# Calculated values of elastic constant C33, volume per atom and elastic constant C12 for crystals of space group R3m that contain sulfur

Using PET-OMat-S in UPET 0.3.1, we calculate the elastic constant C33, volume per atom and elastic constant C12 for each of 9 crystals of space group R3m that contain sulfur. The table shows the values.

\begin{tabular}{lrrr}
\hline
crystal & C33 (GPa) & volume per atom (Å³) & C12 (GPa) \\
\hline
InAgSeS & 88 & 21.650 & 47.6 \\
Be3CdSe2S2 & 170 & 18.437 & 33.2 \\
ZnPbSeS & 72 & 26.653 & 31.1 \\
BaSnS3 & 47 & 26.326 & 105.2 \\
Cd5Hg2S7 & 86 & 26.378 & 40.2 \\
Mg5Hg3Se4S4 & 79 & 26.399 & 36.3 \\
Mg4Cu4Se3S5 & 92 & 21.539 & 51.3 \\
Zn2Cd3SeS4 & 105 & 24.401 & 38.1 \\
MgZn4S5 & 127 & 20.773 & 49.0 \\
\hline
\end{tabular}

As a tendency, the table pairs a larger volume per atom with a lower elastic constant C33. Mg5Hg3Se4S4 and BaSnS3 go against this tendency. The volume per atom of Mg5Hg3Se4S4 is larger (26.399 Å³ against 26.326 Å³), yet its elastic constant C33 is higher (79 GPa against 47 GPa). Be3CdSe2S2 gives the smallest volume per atom we find in this table, 18.437 Å³, while ZnPbSeS gives the largest volume per atom, 26.653 Å³.